The table lists ionisation energy, surface energy and minimum direct gap for 13 films with (100) faces, all calculated with PBE in Quantum ESPRESSO.

```
crystal        crystal structure    film  ionisation energy (eV)  surface energy (J/m²)  minimum direct gap (eV)
Mg3Zn2O5(100)               C2/m   8.7 Å                    4.25                   2.32                      0.2
AuPS4(100)                   I-4  16.4 Å                    5.68                  -0.26                      0.3
Au4N3F3(100)                  C2   9.0 Å                    6.06                   0.51                      0.4
BaGaCuP2(100)              I-4m2   4.0 Å                    3.84                   0.58                      0.5
AlIn2N3(100)              Cmc2_1  15.4 Å                    5.18                   1.42                      0.8
AlGa2P2N(100)               Imm2   3.6 Å                    5.25                   0.62                      1.1
Ga5As2P3(100)              I-4m2   7.9 Å                    5.14                   0.65                      1.4
Zn5TeS4(100)               I-4m2   7.9 Å                    5.09                   0.32                      1.4
LiAgF2(100)               Pmn2_1   9.4 Å                    6.00                   0.28                      1.7
CdSiO3(100)                 C2/m  13.5 Å                    6.96                   0.08                      2.1
Nb2O5(100)                  C2/m  12.9 Å                    5.86                   0.61                      2.4
LiSiNO(100)               Pca2_1   5.2 Å                    5.84                   1.30                      3.5
ZrHfO4(100)                 P2_1  10.2 Å                    7.24                   1.51                      3.5
```

At the top of the range in surface energy stood Mg3Zn2O5(100) with 2.32 J/m², and at the bottom AuPS4(100) with -0.26 J/m². Across these crystals, the ionisation energy showed no clear dependence on the surface energy.